### Calculated band gaps of crystals of space group P1

The table below lists the band gaps of 7 crystals of space group P1, as calculated with PBE+D3 in GPAW. Prior to these calculations, each crystal structure was relaxed with PBE. The column of mean atomic masses was derived from the formulas, not from the calculations.

| crystal | band gap (eV) | mean atomic mass (u) |
|---|---|---|
| Si3GeN4O2 | 4.10 | 24 |
| SiGe3N4O2 | 3.06 | 33 |
| KLi2AuO2 | 2.28 | 47 |
| AlGa3In2AsP5 | 1.14 | 58 |
| AlGa3In2As3P3 | 0.74 | 65 |
| GaInAsP | 0.21 | 73 |
| AlGaIn2Sb4 | 0.00 | 102 |

At one end of the range lies Si3GeN4O2, whose band gap of 4.10 eV is the largest in the table. At the other end lies AlGaIn2Sb4, with 0.00 eV. Without a single exception, the crystal ranked first in band gap is ranked last in mean atomic mass, and so on down the list. The 4 crystals that contain indium have a mean band gap of 0.52 eV, whereas the mean for the others is 3.15 eV.